Lattice parameter c, formation energy and volume per atom of crystals of space group P4/mmm that contain nitrogen

All values in the following table come from revTPSS calculations in VASP and give the lattice parameter c, formation energy and volume per atom of 12 crystals of space group P4/mmm that contain nitrogen.

| crystal | c (Å) | formation energy (eV/atom) | volume per atom (Å³) |
|---|---|---|---|
| MoSiN2 | 4.3297 | 0.1345 | 9.86 |
| NbRuN2 | 4.3158 | -0.1176 | 10.44 |
| TaWN2 | 4.3701 | -0.3165 | 10.44 |
| ZrGeN2 | 4.6251 | -0.6109 | 12.03 |
| TaCrN2 | 4.2546 | -0.7604 | 9.87 |
| NbVN2 | 4.3056 | -0.9259 | 10.07 |
| TiMoN2 | 4.2945 | -0.9483 | 9.83 |
| ZrMoN2 | 4.4664 | -0.9722 | 11.05 |
| HfMoN2 | 4.4395 | -1.0028 | 10.81 |
| LaYN2 | 5.1127 | -1.5006 | 16.69 |
| ZrTiN2 | 4.4245 | -1.7591 | 10.92 |
| ZrHfN2 | 4.5445 | -1.8616 | 11.75 |

The volume per atom and the lattice parameter c broadly move together here, with a larger volume per atom typically paired with a larger lattice parameter c. The tendency does not hold for NbVN2 and MoSiN2. Although the volume per atom of NbVN2 is larger (10.07 Å³ against 9.86 Å³), its lattice parameter c is smaller than that of MoSiN2 (4.3056 Å against 4.3297 Å).